Below are outward shift of the neighbours, maximum shift of a host atom and density of states near the Fermi level of 9 point defects in crystals that contain titanium. All values were calculated with r2SCAN+D3(BJ)-ATM in the unnamed code.

```
crystal      crystal structure                                              defect  mean outward shift of neighbours (Å)  max. shift of a host atom (Å)  DOS within 0.4 eV of the Fermi level (states/eV per atom)
Ti3WC4                    R-3m  C vacancy (next to 3 Ti and 3 W), cell of 31 atoms                                 0.061                            0.1                                                       0.25
TiTaAlC                 P6_3mc                 Ta-on-Ti antisite, cell of 32 atoms                                 0.014                            0.0                                                       0.31
ZrTi4N5                   R-3m           N vacancy (site 2 of 3), cell of 39 atoms                                 0.063                            0.1                                                       0.40
Zr2HfTiSi4                  Pm          Si vacancy (site 1 of 4), cell of 31 atoms                                -0.014                            0.1                                                       0.44
Ti3VSi2C2                 P3m1          Ti vacancy (site 2 of 3), cell of 31 atoms                                 0.064                            0.1                                                       0.44
TiReSi                   P-62m                        Ti vacancy, cell of 26 atoms                                -0.043                            0.2                                                       0.46
Ti5Ge3N               P6_3/mcm                  N-on-Ge antisite, cell of 36 atoms                                -0.064                            0.3                                                       0.56
Zr3Ti3SiGe2              P-62m                        Ti vacancy, cell of 26 atoms                                -0.018                            0.2                                                       0.77
Ti6Ga2C                 P4/mmm         Ti vacancy (12-fold site), cell of 35 atoms                                -0.030                            0.2                                                       0.90
```

The Ti vacancy in Ti6Ga2C has the highest density of states near the Fermi level in the table, 0.90 states/eV per atom, and the C vacancy in Ti3WC4 the lowest, 0.25 states/eV per atom. A larger maximum shift of a host atom is mostly found in crystals whose density of states near the Fermi level is higher. The Ti vacancy in Ti6Ga2C does not fit this trend. Its density of states near the Fermi level is higher than that of the N-on-Ge antisite in Ti5Ge3N (0.90 states/eV per atom against 0.56 states/eV per atom), yet its maximum shift of a host atom is smaller (0.2 Å against 0.3 Å).